### Results for crystals of two elements: mean nearest-neighbour distance and density of states near the Fermi level

Listed below are 16 crystals of two elements together with their mean nearest-neighbour distance and density of states near the Fermi level. Each value is the result of an r2SCAN+rVV10 calculation performed in VASP.

| crystal | structure | mean nearest-neighbour distance (Å) | DOS within 0.2 eV of the Fermi level (states/eV per atom) |
|---|---|---|---|
| IrPb | NiAs type | 2.77 | 0.430 |
| LiB | P6_3/mmc | 1.93 | 0.142 |
| Ge3C | P3m1 | 2.13 | 0.137 |
| NiSe | NiAs type | 2.48 | 0.619 |
| MoAs | I4_1md | 2.55 | 0.654 |
| HS | zinc blende | 1.90 | 0.492 |
| Cu2O | antifluorite | 2.20 | 1.328 |
| ZrCu | CsCl type | 2.81 | 1.382 |
| TaN | wurtzite | 1.96 | 0.182 |
| NbAu3 | P4/mmm | 2.88 | 0.532 |
| NiSe | P4_2/mmc | 2.31 | 0.541 |
| HfTe2 | CdI2 type | 2.88 | 0.150 |
| PtRu3 | Cu3Au type | 2.69 | 0.973 |
| NbSi2 | P6_222 | 2.57 | 0.328 |
| TiSe2 | rutile | 2.49 | 0.143 |
| Bi3Se4 | R-3m | 2.91 | 0.373 |

The density of states near the Fermi level and the mean nearest-neighbour distance do not appear to be related in any systematic way here. The largest mean nearest-neighbour distance in the table belongs to Bi3Se4 (2.91 Å), the smallest to HS (1.90 Å). For LiB and TiSe2, the density of states near the Fermi level values of 0.142 states/eV per atom and 0.143 states/eV per atom are nearly equal, whereas the mean nearest-neighbour distance values of 1.93 Å and 2.49 Å are not.